### Net spin moments per atom across crystals of two elements

For 10 crystals of two elements, the table gives net spin moments per atom. Everything in it was computed with LDA in PySCF. Before these calculations, the structures had been relaxed with PBE, which is another method. The values for mean atomic mass follow from the formula alone and weren't calculated.

```
crystal    structure  net moment per atom (μB)  mean atomic mass (u)
GdCo5         P6/mmm                     2.402                 75.32
CrTe       NiAs type                     1.931                 89.80
NdTe       rock salt                     1.927                135.92
NdS        rock salt                     1.892                 88.15
GdCl3         P6_3/m                     1.750                 65.90
MnGa          P4/mmm                     1.289                 62.33
GdB6           Pm-3m                     1.016                 31.73
TmSb     zinc blende                     1.000                145.34
TaFe       CsCl type                     0.455                118.40
AgRh          P4/mmm                     0.291                105.39
```

The largest net spin moment per atom here belongs to GdCo5, at 2.402 μB. The smallest net spin moment per atom belongs to AgRh, at 0.291 μB. There's no clear trend linking the mean atomic mass to the net spin moment per atom among these crystals.